# Calculated volume per atom, Fermi velocity and density of crystals of two elements

Below are 13 crystals of two elements with their volume per atom, Fermi velocity and density. The values come from PBEsol calculations in GPAW 26.7.0. The mean atomic mass column is obtained from the formula, not from the calculations.

| crystal | structure | volume per atom (Å³) | mean Fermi velocity (×10⁵ m/s) | mean atomic mass (u) | density (g/cm³) |
|---|---|---|---|---|---|
| InHg3 | I4/mmm | 23.9 | 12.54 | 179 | 12.5 |
| AgBi2 | I4/mmm | 25.8 | 9.27 | 175 | 11.3 |
| AgBi | rock salt | 24.8 | 11.69 | 158 | 10.6 |
| AuSn | P4/mmm | 21.2 | 12.03 | 158 | 12.4 |
| RuW | Cmmm | 14.6 | 4.68 | 142 | 16.2 |
| PtB | NiAs type | 10.9 | 5.56 | 103 | 15.7 |
| Zr2Cd | I4/mmm | 21.2 | 3.61 | 98 | 7.7 |
| TaNi3 | I4/mmm | 11.9 | 4.35 | 89 | 12.4 |
| Ge2Sn | I4/mmm | 20.8 | 12.19 | 88 | 7.0 |
| Co2Rh | CdI2 type | 11.8 | 3.13 | 74 | 10.3 |
| InP | NiAs type | 20.6 | 6.83 | 73 | 5.9 |
| TiGe | P6_3/mmc | 20.9 | 3.17 | 60 | 4.8 |
| Sc3Cu | Cu3Au type | 19.6 | 1.32 | 50 | 4.2 |

Crystals with a higher Fermi velocity mostly have a higher mean atomic mass as well. Compare Ge2Sn with RuW: the Fermi velocity is 12.19 ×10⁵ m/s and 4.68 ×10⁵ m/s respectively, so Ge2Sn has the higher Fermi velocity, yet its mean atomic mass is lower (88 u against 142 u). The Fermi velocity hardly differs between AuSn and Ge2Sn (12.03 ×10⁵ m/s, 12.19 ×10⁵ m/s), while the mean atomic mass does: 158 u against 88 u.